Calculated with MACE-MPA-0 in MACE 0.3.16, the change in volume per atom and distance to the site's neighbours of 10 point defects in crystals that contain nickel are collected in the table below.

| crystal | crystal structure | defect | change in volume (%) | mean distance to neighbours (Å) |
|---|---|---|---|---|
| Ni3Si | R-3m | 8.33% Au, +1.2% biaxial strain in the (111) plane | 2.776 | 2.5746 |
| Al6Ni3PtRu2 | P4/mmm | 8.33% Ge | 0.635 | 2.7938 |
| GaNi6Si | P4/mmm | Cu-doped, cell of 32 atoms | 0.218 | 2.5475 |
| FeNi3 | I4/mmm | 20% Cu | 0.006 | 2.5209 |
| ZnNi3 | Cu3Au type | 12.5% Cu | −0.418 | 2.5149 |
| LaNi5 | P6/mmm | 25% K | 0.343 | 3.1131 |
| ScNi3 | Cu3Au type | 8.33% Co | 0.020 | 2.6205 |
| AlNi | CsCl type | Cr-doped, cell of 32 atoms | 0.358 | 2.5119 |
| Ni3O8 | R-3 | N-doped, cell of 33 atoms | 0.730 | 1.4094 |
| Ni4Pt4Si5Ge3 | Pm | 12.5% Ga | 0.631 | 2.7186 |

There is no evident trend linking change in volume per atom to distance to the site's neighbours in the data below. Distance to the site's neighbours ranges from 1.4094 Å for N-doped Ni3O8 up to 3.1131 Å for LaNi5 with 25% K.